Listed below are 12 crystals that contain arsenic with their elastic constant C12, transverse speed of sound and band gap, as obtained from PBEsol calculations in the unnamed code.

| crystal | structure | C12 (GPa) | transverse speed of sound (km/s) | band gap (eV) |
|---|---|---|---|---|
| Ta2AsP | P-6m2 | 114.68 | 3.24 | 0.00 |
| ZrHfAsC | P3m1 | 110.56 | 2.27 | 0.00 |
| Al5AsN4 | I-4 | 96.87 | 4.90 | 1.76 |
| Al5GaAs3N3 | P3m1 | 68.78 | 3.30 | 0.00 |
| Al6As5P | P3m1 | 52.09 | 3.34 | 1.54 |
| Zn2SiGeAs4 | I-4 | 51.63 | 2.89 | 0.62 |
| AlGa2AsP2 | P3m1 | 49.13 | 3.44 | 1.21 |
| Y3Sc2InAs6 | P3m1 | 46.73 | 2.75 | 0.00 |
| Ga6SbAs5 | P3m1 | 41.08 | 2.68 | 0.00 |
| Al2Ga4Sb3As3 | P3m1 | 39.30 | 2.61 | 0.00 |
| In2CuAsTe2 | I-4m2 | 27.52 | 1.94 | 0.00 |
| RbSn2AsBr2 | P-6m2 | 24.36 | 1.61 | 0.00 |

Crystals with a higher transverse speed of sound tend to have a larger band gap. An exception is Al5GaAs3N3: its transverse speed of sound is higher than that of Zn2SiGeAs4 (3.30 km/s against 2.89 km/s), but its band gap is smaller (0.00 eV against 0.62 eV). Al5GaAs3N3 and Al6As5P have nearly the same transverse speed of sound (3.30 km/s and 3.34 km/s), but their band gap differs clearly: 0.00 eV and 1.54 eV.